Calculated values of Fermi velocity and volume per atom for crystals that contain silicon

This table holds calculated values, not measured ones: the Fermi velocity and volume per atom of 12 crystals that contain silicon, obtained with PBE in GPAW 26.7.0.

```
crystal                mean Fermi velocity (×10⁵ m/s)  volume per atom (Å³)
VMn2Si (Heusler)                                2.506                  11.4
CrWSiN (Pmm2)                                   2.660                  11.9
HfTaSiC (R3m)                                   4.193                  14.9
HfNbSiC (R3m)                                   3.426                  14.9
HfRuSi (half-Heusler)                           3.008                  18.4
ZnSiP2 (P3m1)                                   3.365                  19.6
Si2Sn (P6/mmm)                                 11.069                  20.3
NaSi (CsCl type)                               11.189                  20.5
SiSn (P2/c)                                     9.360                  22.0
ZnSiBiP (R3m)                                   5.043                  25.1
SiGe2Pb (R3m)                                   6.006                  27.2
ZnSiSb2 (R3m)                                   4.516                  28.4
```

Crystals with a larger volume per atom mostly have a higher Fermi velocity as well. The tendency does not hold for ZnSiSb2 and Si2Sn. The volume per atom of ZnSiSb2 is 28.4 Å³ and that of Si2Sn is 20.3 Å³, but the Fermi velocity of ZnSiSb2, 4.516 ×10⁵ m/s, is lower than the 11.069 ×10⁵ m/s of Si2Sn. Of all the crystals here, NaSi has the highest Fermi velocity (11.189 ×10⁵ m/s), while VMn2Si has the lowest (2.506 ×10⁵ m/s).